For 8 point defects in crystals that contain gallium, we calculated change in volume per atom, maximum gap near the Fermi level and distance to the site's neighbours with PBEsol in ABINIT 10.8.3. The results are in the table.

| crystal | crystal structure | defect | change in volume (%) | max. gap near the Fermi level (eV) | mean distance to neighbours (Å) |
|---|---|---|---|---|---|
| Al3Ga3PN5 | P1 | 20% S | 10.633 | 1.57 | 2.3557 |
| GaP | zinc blende | Si-doped, cell of 32 atoms | 0.454 | 1.33 | 2.3642 |
| Ga3AlN4 | P-43m | 16.7% Sn | 5.719 | 1.58 | 2.0878 |
| Al2GaN3 | P3m1 | 16.7% C | 2.857 | 1.47 | 2.0069 |
| AlGaB2N4 | P3m1 | Si-doped, cell of 32 atoms | −1.410 | 3.65 | 1.7469 |
| Ga3AsP2 | P3m1 | Si-doped, cell of 24 atoms | 0.648 | 1.02 | 2.3769 |
| GaInO3 | R3c | Sn-doped, cell of 40 atoms | 1.140 | 1.49 | 2.1225 |
| GaAlN2 | P3m1 | Sn-doped, cell of 36 atoms | 2.664 | 2.30 | 2.1069 |

Si-doped Ga3AsP2 has the largest distance to the site's neighbours, at 2.3769 Å. Si-doped AlGaB2N4 has the smallest distance to the site's neighbours, at 1.7469 Å. In most cases, the crystal with the larger distance to the site's neighbours has the smaller maximum gap near the Fermi level. The trend fails for Al3Ga3PN5 with 20% S and Al2GaN3 with 16.7% C. Al3Ga3PN5 with 20% S has the larger distance to the site's neighbours of the two, 2.3557 Å against 2.0069 Å. Still, its maximum gap near the Fermi level is larger, at 1.57 eV against 1.47 eV. Crystals that contain phosphorus (3 of them) average 2.3656 Å in distance to the site's neighbours, the rest 2.0142 Å.